# Crystals of space group P3 that contain oxygen: calculated density, volume per atom and lattice parameter c

For 10 crystals of space group P3 that contain oxygen, the density, volume per atom and lattice parameter c given below were calculated with PET-OMAD-S using UPET.

<table>
<tr><th>crystal</th><th>density (g/cm³)</th><th>volume per atom (Å³)</th><th>c (Å)</th></tr>
<tr><td>BaNa2MgPNO8</td><td>3.83</td><td>11.799</td><td>7.1690</td></tr>
<tr><td>Si2GeCO8</td><td>2.71</td><td>13.707</td><td>8.4012</td></tr>
<tr><td>Si3GeO8</td><td>2.42</td><td>16.313</td><td>8.7598</td></tr>
<tr><td>Si3SnO8</td><td>2.61</td><td>17.577</td><td>9.0318</td></tr>
<tr><td>TiSi2GeO8</td><td>2.35</td><td>17.925</td><td>9.0588</td></tr>
<tr><td>ZrSi3O8</td><td>2.26</td><td>18.591</td><td>9.1395</td></tr>
<tr><td>Si2GeSnO8</td><td>2.91</td><td>17.883</td><td>9.1738</td></tr>
<tr><td>HfSi2GeO8</td><td>3.21</td><td>18.753</td><td>9.2588</td></tr>
<tr><td>ZrSi2GeO8</td><td>2.56</td><td>18.792</td><td>9.2900</td></tr>
<tr><td>WSi2GeO8</td><td>3.29</td><td>18.520</td><td>9.3138</td></tr>
</table>

WSi2GeO8 has the largest lattice parameter c in the table, 9.3138 Å, and BaNa2MgPNO8 the smallest, 7.1690 Å. Crystals with a larger lattice parameter c mostly have a larger volume per atom as well. For WSi2GeO8 and HfSi2GeO8, the lattice parameter c is 9.3138 Å and 9.2588 Å, and the volume per atom is 18.520 Å³ and 18.753 Å³. Here the crystal with the larger lattice parameter c has the smaller volume per atom, against the tendency. One element descends its group in the series TiSi2GeO8 9.0588 Å, ZrSi2GeO8 9.2900 Å, HfSi2GeO8 9.2588 Å, yet the lattice parameter c goes up and down rather than steadily one way.